Computed band gaps for crystals of space group P6_3/mmc that contain oxygen

Below are 8 crystals of space group P6_3/mmc that contain oxygen with their band gaps, calculated with WC using FLEUR. Before the calculations, each structure was relaxed with PBEsol. Mean atomic masses were taken from the formulas rather than calculated.

```json
[
  {"crystal": "GaAgO2", "band gap (eV)": 0.7, "mean atomic mass (u)": 52},
  {"crystal": "CoAgO2", "band gap (eV)": 0.3, "mean atomic mass (u)": 50},
  {"crystal": "KLaO2", "band gap (eV)": 1.3, "mean atomic mass (u)": 53},
  {"crystal": "AlCuO2", "band gap (eV)": 2.0, "mean atomic mass (u)": 31},
  {"crystal": "LiNbO2", "band gap (eV)": 1.7, "mean atomic mass (u)": 33},
  {"crystal": "LiO", "band gap (eV)": 2.2, "mean atomic mass (u)": 11},
  {"crystal": "CuScO2", "band gap (eV)": 2.3, "mean atomic mass (u)": 35},
  {"crystal": "MgO", "band gap (eV)": 3.3, "mean atomic mass (u)": 20}
]
```

MgO has the largest band gap in the table, at 3.3 eV. CoAgO2 has the smallest band gap, at 0.3 eV. The mean atomic mass mostly goes down as the band gap goes up. The tendency does not hold for KLaO2 and CoAgO2. With 1.3 eV, KLaO2 has a larger band gap than CoAgO2 (0.3 eV), while its mean atomic mass, 53 u, is higher than that of CoAgO2 (50 u).